**Band gaps across crystals that contain indium**

Using VASP at the AM05 level, we have calculated the band gaps of 15 crystals that contain indium, and the table below sets them side by side. The crystal structures used here had been relaxed beforehand with PBE. Only the mean atomic mass stands apart from the calculated values, because it is determined by the formula.

| crystal | band gap (eV) | mean atomic mass (u) |
|---|---|---|
| LaGaIn2O6 (R3) | 1.79 | 53.43 |
| MnInNi2 (Heusler) | 0.00 | 71.79 |
| YSc6InN8 (C2/m) | 0.35 | 36.59 |
| GaInCu2O4 (P-6m2) | 0.33 | 46.95 |
| In5B2As3P4 (R3m) | 0.00 | 67.46 |
| YGaIn2O6 (R3) | 2.02 | 48.43 |
| LiInTeSe (P3m1) | 0.24 | 82.08 |
| Ga3In2N5 (R-3m) | 0.28 | 50.88 |
| Sc3In2N5 (R-3m) | 1.13 | 43.45 |
| GaIn2As3 (Imm2) | 0.00 | 87.35 |
| AlIn2AsP2 (P3m1) | 0.49 | 65.58 |
| Al2Ga3InN6 (Cm) | 1.69 | 38.50 |
| In4As3P (Cmm2) | 0.00 | 89.38 |
| GaIn2As3 (Cm) | 0.00 | 87.35 |
| GaInAsN (R3m) | 0.00 | 68.37 |

On the whole, crystals with a higher mean atomic mass tend to have a smaller band gap, although the trend is not without exceptions. Looking closely, LaGaIn2O6 and YSc6InN8 do not fit the pattern. The mean atomic mass is 53.43 u for LaGaIn2O6 and 36.59 u for YSc6InN8, while the band gap is 1.79 eV for LaGaIn2O6 and 0.35 eV for YSc6InN8, so the band gap of LaGaIn2O6 is larger. The 3 crystals that contain oxygen have a mean band gap of 1.38 eV, while the remaining ones average 0.35 eV.

With AM05, the calculated band gaps are usually smaller than those obtained in measurements.